## Mean nearest-neighbour distance, effective hole mass, minimum direct gap and effective electron mass in a set of crystals that contain selenium

The following table covers 6 crystals that contain selenium. Their mean nearest-neighbour distance, effective hole mass, minimum direct gap and effective electron mass are not measured values but results of PBE+D3(BJ) calculations that I carried out with GPAW.

```
crystal      structure  mean nearest-neighbour distance (Å)  hole mass (mₑ)  minimum direct gap (eV)  electron mass (mₑ)
WMo2SeS5          P3m1                               2.4168           0.773                    1.452                 0.6
CdPbTeSe          Pmm2                               2.7861           0.538                    1.344                 0.3
Sn3SeS5             R3                               2.5921           0.746                    1.305                 0.4
Mo2TeSe2S       P2_1/m                               2.4908           1.141                    1.186                 0.6
W4SeS7            P3m1                               2.4186           0.812                    1.377                 0.5
Al2Ga5InSe8       P3m1                               2.4944           0.280                    0.907                 0.1
```

Crystals with a larger effective electron mass mostly have a smaller mean nearest-neighbour distance. Compared with Al2Ga5InSe8, CdPbTeSe has a larger effective electron mass, 0.3 mₑ against 0.1 mₑ. Its mean nearest-neighbour distance, however, is larger: 2.7861 Å for CdPbTeSe and 2.4944 Å for Al2Ga5InSe8. The mean nearest-neighbour distance ranges from 2.4168 Å for WMo2SeS5 to 2.7861 Å for CdPbTeSe.